This table holds minimum direct gap and surface energy of 12 films that contain calcium, all worked out by calculation in the unnamed code with PBEsol.

```
crystal         crystal structure    film  minimum direct gap (eV)  surface energy (J/m²)
CsCaBr3(10-10)           P6_3/mmc  20.0 Å                      4.2                   0.07
CaSnO3(11-20)                 R-3   5.5 Å                      2.4                   1.15
SrCa4O5(010)                 C2/m   6.8 Å                      2.3                   1.41
CaZrS3(010)                  Pnma   3.7 Å                      2.2                   0.45
Ca2NCl(11-20)                R-3m   9.0 Å                      1.2                   1.05
CaCu2S2(11-20)              P-3m1  15.4 Å                      1.2                   0.68
CaPbH4(100)                Pmn2_1   9.0 Å                      1.1                   0.36
SrCaSbI(110)               P4/mmm   6.6 Å                      0.8                   0.27
CaAgSb(010)                  Pnma   4.6 Å                      0.5                   0.82
CaCuP(11-20)             P6_3/mmc   6.0 Å                      0.5                   1.32
CaRu2O6(11-20)              P-31m   5.2 Å                      0.2                   0.79
CaZnBiF(100)               P4/nmm   4.2 Å                      0.2                   0.40
```

The minimum direct gap and the surface energy appear unrelated across this table.